## Computed maximum zone-centre phonon frequency without LO shift, Fermi velocity and mean nearest-neighbour distance of elemental crystals

For 7 elemental crystals, the table gives the maximum zone-centre phonon frequency without LO shift, Fermi velocity and mean nearest-neighbour distance, as calculated with r2SCAN in GPAW.

| crystal | max. phonon at Γ, no LO shift (cm⁻¹) | mean Fermi velocity (×10⁵ m/s) | mean nearest-neighbour distance (Å) |
|---|---|---|---|
| Al (hcp) | 332.2 | 15.2 | 2.81 |
| In (hcp) | 117.2 | 14.4 | 3.31 |
| In (P6_3/mmc) | 107.1 | 13.3 | 3.28 |
| Sn (hcp) | 96.5 | 13.1 | 3.33 |
| Pb (diamond) | 112.4 | 8.8 | 3.00 |
| Ga (Cmce) | 244.8 | 8.3 | 2.49 |
| Rh (hcp) | 241.4 | 3.8 | 2.69 |

Sn has the largest mean nearest-neighbour distance in the table, 3.33 Å, and Ga the smallest, 2.49 Å. The maximum zone-centre phonon frequency without LO shift tends to be lower where the mean nearest-neighbour distance is larger. An exception: the mean nearest-neighbour distance of Al is larger than that of Ga (2.81 Å against 2.49 Å), but its maximum zone-centre phonon frequency without LO shift is higher (332.2 cm⁻¹ against 244.8 cm⁻¹).